Crystals that contain cadmium: band gaps

For 8 crystals that contain cadmium, the band gaps were calculated with vdW-DF using SIESTA, and the results are collected in the following table. Before these calculations, the structures had been relaxed with PBEsol. The mean atomic mass is not a result of the calculations. It follows directly from the chemical formula.

| crystal | band gap (eV) | mean atomic mass (u) |
|---|---|---|
| Cd6Mo (Fm-3m) | 0.0 | 110 |
| ZnCdPt2 (P4/mmm) | 0.0 | 142 |
| RbYCdN2 (P222) | 0.4 | 63 |
| MgZnCd2O4 (Pm) | 0.8 | 47 |
| CdTe (zinc blende) | 0.9 | 120 |
| MgCd4Te3Se2 (I-4m2) | 1.0 | 101 |
| MgZn2CdO4 (Amm2) | 1.0 | 41 |
| Mg3CdF8 (Cmmm) | 5.3 | 28 |

The mean band gap is 2.0 eV among the 4 crystals that contain magnesium and 0.3 eV among those that do not. A higher mean atomic mass usually goes together with a smaller band gap in this table. Not every pair follows this rule. With 120 u against 63 u, CdTe has a higher mean atomic mass than RbYCdN2, but its band gap is larger: 0.9 eV compared with 0.4 eV.